**Point defects in crystals that contain silver, calculated change in volume per atom and distance to the site's neighbours**

Calculations with N12 in VASP 6.6.1 gave the change in volume per atom and distance to the site's neighbours shown here. The set covers 6 point defects in crystals that contain silver.

| crystal | crystal structure | defect | change in volume (%) | mean distance to neighbours (Å) |
|---|---|---|---|---|
| AgBiTe2 | R-3m | Sb-doped, cell of 28 atoms | -0.60 | 3.006 |
| MgAg2SnTe4 | I-42m | Zn-doped, cell of 40 atoms | -0.80 | 2.688 |
| AlAgO2 | P6_3/mmc | In-doped, cell of 32 atoms | 4.31 | 2.088 |
| InAgSe2 | R-3m | Hg-doped, cell of 28 atoms | -0.14 | 2.864 |
| InAgO2 | R-3m | Hg-doped, cell of 28 atoms | 1.48 | 2.342 |
| Ag3PS4 | Pmn2_1 | Se-doped, cell of 32 atoms | 0.89 | 2.203 |

In most cases, where the change in volume per atom is larger, the distance to the site's neighbours is smaller. Sb-doped AgBiTe2 goes against this. Its change in volume per atom is larger than that of Zn-doped MgAg2SnTe4 (-0.60 % against -0.80 %). Yet its distance to the site's neighbours is larger (3.006 Å against 2.688 Å). Top of the range in distance to the site's neighbours: Sb-doped AgBiTe2, 3.006 Å. Bottom: In-doped AlAgO2, 2.088 Å.